**Density, volume per atom and Poisson's ratio of crystals of space group Cm**

This table covers 7 crystals of space group Cm. The columns give density, volume per atom and Poisson's ratio, calculated with SevenNet-l3i5 using SevenNet.

```
crystal     density (g/cm³)  volume per atom (Å³)  Poisson's ratio
NaLiY2S4                3.2                  21.7             0.26
NaLiY2Se4               4.4                  24.7             0.26
Si5Ge6Pb                4.6                  23.4             0.29
NaLiY2Te4               4.9                  30.7             0.25
W3GeSn2O15              6.9                  12.7             0.35
Ga2Co3Sn2               8.1                  16.3             0.36
Ga2Pt3Sn2              11.6                  19.6             0.41
```

The volume per atom and the Poisson's ratio tend to move in opposite directions. The tendency does not hold for Ga2Pt3Sn2 and W3GeSn2O15. Ga2Pt3Sn2 has a larger volume per atom (19.6 Å³ vs. 12.7 Å³). Its Poisson's ratio is nonetheless higher (0.41 vs. 0.35). For the Poisson's ratio, NaLiY2Te4 marks the low end of the table and Ga2Pt3Sn2 the high end.